### Calculated volume per atom and density for crystals that contain carbon

Calculated with PBEsol in VASP, the volume per atom and density of 13 crystals that contain carbon are collected in the table below.

```
crystal	structure	volume per atom (Å³)	density (g/cm³)
Ta2W3C2N3	Amm2	10.422	15.61
Hf2GeC	Imm2	14.960	12.26
Ti2W3CN4	P3m1	9.899	12.00
TaRuCN	P-6	10.973	11.65
HfFe2C	Heusler	10.770	11.65
TaNb2C3	C2/m	10.970	10.16
Zr3Hf3C5N	P31m	12.316	9.92
HfTi3CN3	P4mm	10.074	7.75
NbVC	P4/nmm	11.945	7.22
HfTi6C2N5	R3m	9.788	6.78
Ti3Nb3Al2C4	P3m1	12.735	5.70
TiVC2	R-3m	9.273	5.50
SiSn2CO8	Cmmm	10.973	5.11
```

- Across the table, the density says little about the volume per atom.
- Dividing the mean atomic mass by the volume per atom gives the density. In u and Å³, a factor of 1.6605 yields g/cm³.
- The volume per atom ranges from 9.273 Å³ for TiVC2 to 14.960 Å³ for Hf2GeC.